Distance to the site's neighbours, density of states near the Fermi level and change in volume per atom of point defects in crystals that contain molybdenum

For this exercise I calculated the distance to the site's neighbours, density of states near the Fermi level and change in volume per atom of 16 point defects in crystals that contain molybdenum with r2SCAN, running GPAW, and collected the results in the table below.

| crystal | crystal structure | defect | mean distance to neighbours (Å) | DOS within 0.4 eV of the Fermi level (states/eV per atom) | change in volume (%) |
|---|---|---|---|---|---|
| AlMoB | Cmcm | 25% Ga | 2.3434 | 0.2 | 0.1 |
| GaMo2C | P6_3/mmc | 25% Sn, +1.2% biaxial strain in the (0001) plane | 2.9977 | 0.6 | 1.6 |
| WMoSi3Ge | P4mm | 16.7% Zn, +2% biaxial strain in the (001) plane | 2.6915 | 0.4 | 1.7 |
| HfMo2 | cubic Laves | 12.5% Sc | 3.1688 | 0.6 | −0.1 |
| Nb3MoN4 | Pmm2 | 16.7% Sb | 2.4043 | 0.3 | 4.0 |
| W3Mo5 | Pmmm | 16.7% Nb | 2.7523 | 0.5 | 0.5 |
| AlPtMo6 | Pm-3 | Au-doped, cell of 32 atoms | 2.8120 | 0.6 | 0.4 |
| MoSiC2 | P-4m2 | 25% B | 2.0878 | 0.6 | 3.7 |
| Mo | bcc | 6.25% Pb | 2.8265 | 0.6 | 2.7 |
| NbMo2 | P-3m1 | 25% Ta | 2.7777 | 0.5 | 0.1 |
| WMo2 | CdI2 type | 25% Zr | 2.7934 | 0.5 | 2.4 |
| MoB2 | P6/mmm | 25% Nb | 2.4194 | 0.4 | 1.3 |
| TaWMo | I4mm | 20% Nb | 2.9745 | 0.5 | 0.7 |
| TaMo5 | Cmmm | 20% Pb | 2.8637 | 0.8 | 7.1 |
| TiMoSi2 | Pmn2_1 | 25% Zr | 2.7131 | 0.5 | 2.7 |
| TiMoN2 | P-6 | 16.7% Nb | 2.1478 | 0.2 | 0.7 |

Of all entries, TaMo5 with 20% Pb has the largest change in volume per atom, at 7.1 %, and HfMo2 with 12.5% Sc the smallest, at −0.1 %. Sorting the table by change in volume per atom does not bring the density of states near the Fermi level values into any recognizable order.